**Elastic constant C11, Debye temperature and minimum direct gap of crystals that contain phosphorus**

Ran 9 crystals that contain phosphorus in VASP 6.6.1 with r2SCAN. The table lists the resulting elastic constant C11, Debye temperature and minimum direct gap.

```
crystal	C11 (GPa)	elastic Debye temperature (K)	minimum direct gap (eV)
Al2PN (P-4m2)	252.0	686.81	2.1
Al2PN (P3m1)	210.6	670.49	0.2
Al2GaInP4 (P-4m2)	159.3	440.16	2.0
Si3P4 (P-43m)	139.3	602.13	0.7
AlIn2P3 (P3m1)	133.9	357.99	1.7
AlIn2AsP2 (I-4m2)	131.0	328.30	1.4
AlIn4P5 (I-4m2)	130.8	335.41	1.5
GaIn2AsP2 (I-4m2)	127.0	314.14	0.8
K4CdP2 (R-3m)	31.7	201.26	1.3
```

Most crystals here follow one pattern. The higher the elastic constant C11, the higher the Debye temperature. A few break it. Al2GaInP4 and Si3P4 go against this. Elastic constant C11: 159.3 GPa for Al2GaInP4, 139.3 GPa for Si3P4. Debye temperature: 440.16 K for Al2GaInP4, 602.13 K for Si3P4. So Al2GaInP4 has the higher elastic constant C11 but the lower Debye temperature. For Debye temperature, Al2PN (P-4m2) is at the top with 686.81 K and K4CdP2 at the bottom with 201.26 K. Of these crystals, 5 contain indium. Their Debye temperatures average 355.20 K, against 540.17 K for the others.